Maximum gap near the Fermi level and defect formation energy of point defects in crystals that contain tungsten

Here we give the maximum gap near the Fermi level and defect formation energy of 8 point defects in crystals that contain tungsten. The values come from PBE+D3(BJ) calculations in GPAW 26.7.0.

```
crystal  crystal structure                                                                         defect  max. gap near the Fermi level (eV)  defect formation energy (eV)
WS2               P6_3/mmc       O interstitial, +2% biaxial strain in the (0001) plane, cell of 25 atoms                                0.50                           0.1
WMoSe4               P-6m2  W-on-Mo antisite, +0.75% biaxial strain in the (0001) plane, cell of 24 atoms                                0.78                           0.3
WMo3Se8              P-6m2                               W-on-Mo antisite (site 1 of 2), cell of 36 atoms                                0.78                           0.3
W3Se2S4               P3m1                                              Se interstitial, cell of 37 atoms                                0.32                           3.1
WMoSe3S                 Cm                                              Se interstitial, cell of 25 atoms                                0.31                           3.2
W3MoS8                Pmm2                                      S vacancy (site 1 of 4), cell of 23 atoms                                0.41                           3.5
WSeS                  P3m1                                      S vacancy (site 4 of 4), cell of 35 atoms                                0.36                           3.7
WMo3S8                Pmm2                               S-on-Mo antisite (site 3 of 3), cell of 24 atoms                                0.31                           5.9
```

The table shows a trend. When the maximum gap near the Fermi level is larger, the defect formation energy is mostly lower. The Se interstitial in W3Se2S4 and the S vacancy in W3MoS8 are a counterexample. With 0.41 eV against 0.32 eV, the S vacancy in W3MoS8 has the larger maximum gap near the Fermi level. But its defect formation energy is higher: 3.5 eV, against 3.1 eV for the Se interstitial in W3Se2S4. The defect energies refer to neutral defects. Atoms that are added or removed come from or go to the pure elements.